Electron affinity, ionisation energy and minimum direct gap of films that contain oxygen

Below are AM05 values of electron affinity, ionisation energy and minimum direct gap for 10 films that contain oxygen, obtained with SIESTA 5.4.2. The calculations use structures previously relaxed with PBE.

| crystal | crystal structure | film | electron affinity (eV) | ionisation energy (eV) | minimum direct gap (eV) |
|---|---|---|---|---|---|
| HfO2(010) | P2_1/c | 7.8 Å | 1.205 | 3.5 | 2.34 |
| SiO2(110) | I-4 | 18.8 Å | 4.190 | 8.1 | 3.97 |
| ZrO2(100) | I4_1/amd | 6.0 Å | 2.934 | 6.4 | 3.61 |
| TiO2(001) | Pnma | 18.1 Å | 3.783 | 6.2 | 2.63 |
| MgO(110) | zinc blende | 8.2 Å | 2.336 | 5.1 | 3.03 |
| Li2PdO2(010) | Immm | 3.8 Å | 2.661 | 3.8 | 1.45 |
| Al4GeO8(001) | C2/m | 22.8 Å | 4.810 | 6.6 | 1.81 |
| Ba2LaNbO6(010) | C2/m | 9.2 Å | 2.408 | 4.8 | 2.35 |
| Zr3HfO8(001) | Immm | 6.9 Å | 3.606 | 7.2 | 3.61 |
| Al2O3(0001) | R-3c | 4.4 Å | 2.119 | 5.7 | 3.54 |

Electron affinity and ionisation energy tend to increase together across the table. One departure: Li2PdO2(010) exceeds Al2O3(0001) in electron affinity (2.661 eV against 2.119 eV), while its ionisation energy of 3.8 eV is lower than the 5.7 eV of Al2O3(0001). Extremes of ionisation energy: SiO2(110) at 8.1 eV and HfO2(010) at 3.5 eV.